### Formation energy, density and mean nearest-neighbour distance computed for crystals that contain tin

This table contains calculated values of formation energy, density and mean nearest-neighbour distance for 10 crystals that contain tin. The calculations used SevenNet-0 and were carried out in SevenNet. Mean atomic masses are obtained from the formulas, not from the calculations.

| crystal | structure | mean atomic mass (u) | formation energy (eV/atom) | density (g/cm³) | mean nearest-neighbour distance (Å) |
|---|---|---|---|---|---|
| KSnI2Br | P4/mmm | 98.30 | -1.08 | 3.6 | 3.26 |
| CuAu2Pd3Sn2 | Pmm2 | 126.77 | -0.29 | 12.3 | 2.83 |
| BeSnP2 | I-42d | 47.42 | -0.26 | 3.9 | 2.28 |
| BaSrZrSnO6 | F-43m | 53.09 | -2.76 | 6.0 | 2.26 |
| Hf2SnO6 | Immm | 63.52 | -2.81 | 9.5 | 2.21 |
| MgSnO3 | R32 | 38.20 | -2.11 | 5.4 | 2.07 |
| ZrSnO4 | I4_1/a | 45.66 | -2.46 | 6.4 | 2.04 |
| SnO2 | C2/c | 50.24 | -1.43 | 5.0 | 1.99 |
| TiSi2SnO8 | Pm | 29.23 | -2.41 | 5.0 | 1.86 |
| Si2SnO6 | C2 | 30.10 | -2.34 | 3.3 | 1.67 |

In general, where the mean atomic mass is higher, the mean nearest-neighbour distance is larger too. The tendency does not hold for Hf2SnO6 compared with BeSnP2. Although the mean atomic mass of Hf2SnO6 is higher (63.52 u against 47.42 u), its mean nearest-neighbour distance, 2.21 Å, is smaller than the 2.28 Å of BeSnP2. Synthesizability is outside the scope of these calculations, and some of the crystals exist only on paper.